**Comparing density of states near the Fermi level and defect formation energy among hafnium vacancies in crystals that contain nitrogen**

The table summarizes r2SCAN results from VASP 6.6.1 for the density of states near the Fermi level and defect formation energy of 15 hafnium vacancies in crystals that contain nitrogen.

| crystal | crystal structure | defect | DOS within 0.4 eV of the Fermi level (states/eV per atom) | defect formation energy (eV) |
|---|---|---|---|---|
| Hf2Ti2C3N | R-3m | Hf vacancy, cell of 31 atoms | 0.24 | 8.653 |
| Hf2CN | P-3m1 | Hf vacancy, cell of 35 atoms | 0.25 | 6.163 |
| Hf2TiCN2 | P-3m1 | Hf vacancy, cell of 23 atoms | 0.26 | 5.285 |
| Hf3Ti3C2N4 | Cm | Hf vacancy (next to 3 C and 3 N), cell of 35 atoms | 0.24 | 4.750 |
| Hf4CN2 | I-4m2 | Hf vacancy (5-fold site), cell of 34 atoms | 0.42 | 4.404 |
| Hf6Al2CN | C2/m | Hf vacancy (next to 1 C and 1 N), cell of 29 atoms | 0.53 | 4.223 |
| ZrHfN | Pmn2_1 | Hf vacancy, cell of 23 atoms | 0.51 | 4.049 |
| ZrHf2CN2 | Imm2 | Hf vacancy (site 1 of 2), cell of 29 atoms | 0.20 | 3.940 |
| ZrHfN2 | P-6m2 | Hf vacancy, cell of 35 atoms | 0.25 | 3.895 |
| Hf3CN2 | C2/m | Hf vacancy (site 1 of 4), cell of 23 atoms | 0.17 | 3.776 |
| Hf2Ti5N7 | C2/m | Hf vacancy, cell of 27 atoms | 0.34 | 3.010 |
| Hf5C3N2 | R-3m | Hf vacancy (next to 6 N), cell of 29 atoms | 0.09 | 2.517 |
| HfTi2N3 | P-3m1 | Hf vacancy, cell of 23 atoms | 0.34 | 2.395 |
| Hf3TiN4 | C2/m | Hf vacancy (site 3 of 4), cell of 47 atoms | 0.31 | 2.263 |
| ZrHfTi2N4 | C2/m | Hf vacancy, cell of 31 atoms | 0.31 | 2.193 |

At one end of the range sits the Hf vacancy in Hf6Al2CN, with a density of states near the Fermi level of 0.53 states/eV per atom. At the other end is the Hf vacancy in Hf5C3N2, with 0.09 states/eV per atom. For these crystals, the defect formation energy and the density of states near the Fermi level appear to vary independently of each other. All defects considered here are neutral. Their energies are for atoms exchanged with the pure elements.